Effective electron mass and effective hole mass computed for crystals that contain gallium

For 11 crystals that contain gallium, the table reports effective electron mass and effective hole mass as obtained from calculations with r2SCAN. These calculations were carried out in the unnamed code. The mean atomic mass requires no calculation beyond the formula of each crystal.

\begin{tabular}{lrrr}
\hline
crystal & electron mass (mₑ) & mean atomic mass (u) & hole mass (mₑ) \\
\hline
Ga3As2P (Cmc2\_1) & 0.16 & 65.00 & 0.19 \\
Ga4SbAsP2 (Pm) & 0.08 & 67.19 & 0.14 \\
AlGa3As2P2 (P-1) & 0.23 & 55.99 & 0.24 \\
Sc3Al3Ga2B4N12 (P3) & 0.68 & 23.61 & 1.17 \\
Sc4AlGaAs6 (P3m1) & 0.15 & 60.51 & 0.29 \\
Al2Ga2Sb3P (Cmm2) & 0.15 & 73.71 & 0.17 \\
YSc2Ga2N5 (Imm2) & 0.36 & 38.83 & 0.44 \\
Ga4Cu2P2SeS3 (C2) & 0.16 & 53.59 & 0.38 \\
Al3GaAs2P2 (P-1) & 0.26 & 45.31 & 0.21 \\
Ga2BP3 (Imm2) & 0.34 & 40.53 & 0.24 \\
Ga3In2As5 (C2) & 0.03 & 81.34 & 0.08 \\
\hline
\end{tabular}

Where the effective electron mass is larger, the mean atomic mass is usually lower. Ga3As2P runs against this tendency when compared with Sc4AlGaAs6. Its effective electron mass is larger, with 0.16 mₑ as opposed to 0.15 mₑ. Its mean atomic mass, however, is higher, with 65.00 u as opposed to 60.51 u.